Crystals of space group P2_1/m that contain oxygen: volume per atom, formation energy and maximum atomic spin moment

The table lists the volume per atom, formation energy and maximum atomic spin moment of 14 crystals of space group P2_1/m that contain oxygen, calculated with PBE+U in VASP 6.6.1.

| crystal | volume per atom (Å³) | formation energy (eV/atom) | max. spin moment of an atom (μB) |
|---|---|---|---|
| Mg2VCoO6 | 9.4 | -2.31 | 0.00 |
| VMn2CrO6 | 10.4 | -2.19 | 4.58 |
| LiMnGeO4 | 10.8 | -2.14 | 3.87 |
| V2OsReO8 | 10.9 | -2.08 | 1.79 |
| Cr3Cu2O7 | 11.0 | -1.65 | 2.88 |
| Cr3SnO7 | 11.5 | -1.96 | 2.75 |
| MnCoP2O8 | 11.8 | -2.26 | 3.85 |
| VCoP2O8 | 12.0 | -2.42 | 2.76 |
| VCuP2O8 | 12.2 | -2.33 | 1.10 |
| Ca2CrP2O9 | 12.3 | -2.95 | 2.24 |
| V3TlO7 | 12.6 | -2.19 | 1.10 |
| VAgO2F2 | 14.0 | -2.11 | 0.00 |
| BaV3O8 | 14.2 | -2.64 | 1.01 |
| CrTlO2F2 | 16.6 | -1.99 | 1.28 |

The highest formation energy belongs to Cr3Cu2O7 at -1.65 eV/atom, the lowest formation energy to Ca2CrP2O9 at -2.95 eV/atom. There is no clear link between formation energy and maximum atomic spin moment here. Averaged over the 4 crystals that contain phosphorus, the formation energy is -2.49 eV/atom. For the others it is -2.13 eV/atom. Compare LiMnGeO4 and VAgO2F2: nearly equal formation energy (-2.14 eV/atom, -2.11 eV/atom), clearly different maximum atomic spin moment (3.87 μB, 0.00 μB).